Substitution energy, change in volume per atom, distance to the site's neighbours and density of states near the Fermi level of niobium-doped crystals

Each row is one of 7 niobium-doped crystals. The columns give substitution energy, change in volume per atom, distance to the site's neighbours and density of states near the Fermi level. Every value was calculated with PBEsol, using VASP.

| crystal | crystal structure | defect | substitution energy (eV) | change in volume (%) | mean distance to neighbours (Å) | DOS within 0.4 eV of the Fermi level (states/eV per atom) |
|---|---|---|---|---|---|---|
| TiVO4 | Cmmm | Nb-doped, cell of 24 atoms | −1.35 | 2.74 | 1.98 | 0.361 |
| ZrWCO | R3m | Nb-doped, cell of 28 atoms | 0.97 | −0.71 | 2.20 | 0.325 |
| ZrN | NiAs type | Nb-doped, cell of 36 atoms | 1.25 | −0.72 | 2.23 | 0.272 |
| Zr3HfN4 | Cmmm | Nb-doped, cell of 32 atoms | 1.54 | −0.47 | 2.26 | 0.326 |
| Zr3HfC4 | Pm-3m | Nb-doped, cell of 32 atoms | 0.63 | −0.75 | 2.29 | 0.170 |
| Ti5Si3 | P6_3/mcm | Nb-doped, cell of 32 atoms | 0.27 | 0.55 | 2.61 | 0.696 |
| ScHf5 | P-62m | Nb-doped, cell of 36 atoms | 0.67 | −0.63 | 3.10 | 0.872 |

The density of states near the Fermi level spans from 0.170 states/eV per atom for Nb-doped Zr3HfC4 to 0.872 states/eV per atom for Nb-doped ScHf5. Sorting by change in volume per atom roughly sorts by density of states near the Fermi level too. The crystals with a larger change in volume per atom mostly show a higher density of states near the Fermi level. The trend fails for Nb-doped TiVO4 and Nb-doped ScHf5. By change in volume per atom, Nb-doped TiVO4 is ahead: 2.74 % against −0.63 %. By density of states near the Fermi level, the result is lower for Nb-doped TiVO4: 0.361 states/eV per atom against 0.872 states/eV per atom.

Each defect is neutral. Its energy counts atoms as exchanged with the pure elements.